## Worked example: the volume per atom and Young's modulus of crystals that contain yttrium

The following table gives calculated values for the volume per atom and Young's modulus of 7 crystals that contain yttrium. The calculations were carried out in SevenNet with SevenNet-0. We should point out that the mean atomic mass is simply obtained from the formula and was not calculated. Calculations of this kind do not tell us whether all of these crystals can actually be made. Some of them exist only on paper.

| crystal | structure | mean atomic mass (u) | volume per atom (Å³) | Young's modulus (GPa) |
|---|---|---|---|---|
| LaYSi2O7 | C2 | 36 | 14.1 | 122 |
| YNbO4 | P-1 | 41 | 12.9 | 91 |
| Y2CoSn8 | P4/mmm | 108 | 24.5 | 26 |
| YScN2 | P4/mmm | 40 | 13.3 | 255 |
| YBiO3 | P3m1 | 69 | 14.9 | 91 |
| La2YScO6 | P-3m1 | 51 | 16.5 | 53 |
| YAl2InN4 | C2/m | 39 | 11.3 | 213 |

There is a general tendency for the Young's modulus to be lower where the mean atomic mass is higher. Not every crystal fits this picture. For YScN2 the mean atomic mass is 40 u, which is higher than the 36 u of LaYSi2O7, but for LaYSi2O7 the Young's modulus is 122 GPa, and that of YScN2, 255 GPa, is higher. If we separate the 4 crystals that contain oxygen from the rest, we find an average Young's modulus of 89 GPa for this group and 165 GPa for the remaining crystals.